The table lists the volume per atom, density and band gap of 10 crystals that contain gallium. We calculate all values with r2SCAN+D3(BJ)-ATM in the unnamed plane-wave code. Whether all of these crystals can be prepared remains open from such calculations, since some exist only on paper.

```json
[
  {"crystal": "Ga4Cu2P2SeS3 (C2)", "volume per atom (Å³)": 19.5, "density (g/cm³)": 4.6, "band gap (eV)": 0.770},
  {"crystal": "GaAlAs2 (P-4m2)", "volume per atom (Å³)": 22.6, "density (g/cm³)": 4.5, "band gap (eV)": 1.502},
  {"crystal": "Li3AlGa2S6 (C2)", "volume per atom (Å³)": 19.4, "density (g/cm³)": 2.7, "band gap (eV)": 2.309},
  {"crystal": "Ga2SeS (Cm)", "volume per atom (Å³)": 23.2, "density (g/cm³)": 4.5, "band gap (eV)": 1.727},
  {"crystal": "Ga3InN4 (Pm)", "volume per atom (Å³)": 12.3, "density (g/cm³)": 6.4, "band gap (eV)": 1.393},
  {"crystal": "Sc3Al3Ga5BN12 (P31m)", "volume per atom (Å³)": 11.3, "density (g/cm³)": 4.6, "band gap (eV)": 2.757},
  {"crystal": "GaInO3 (Cmc2_1)", "volume per atom (Å³)": 12.4, "density (g/cm³)": 6.2, "band gap (eV)": 2.254},
  {"crystal": "ThGaSi (I-4m2)", "volume per atom (Å³)": 21.2, "density (g/cm³)": 8.6, "band gap (eV)": 0.000},
  {"crystal": "GaInS3 (Cmc2_1)", "volume per atom (Å³)": 22.4, "density (g/cm³)": 4.2, "band gap (eV)": 2.291},
  {"crystal": "GaIn2N3 (Cm)", "volume per atom (Å³)": 14.0, "density (g/cm³)": 6.8, "band gap (eV)": 0.539}
]
```

A higher density mostly goes with a smaller band gap in this set. Sc3Al3Ga5BN12 and GaAlAs2 illustrate a departure: the density is 4.6 g/cm³ for Sc3Al3Ga5BN12 and 4.5 g/cm³ for GaAlAs2, but the band gap of Sc3Al3Ga5BN12 (2.757 eV) is larger than that of GaAlAs2 (1.502 eV).

The highest density belongs to ThGaSi (8.6 g/cm³) and the lowest density to Li3AlGa2S6 (2.7 g/cm³). Averaged over the 4 crystals that contain sulfur, the density is 4.0 g/cm³. The other crystals give a mean of 6.2 g/cm³.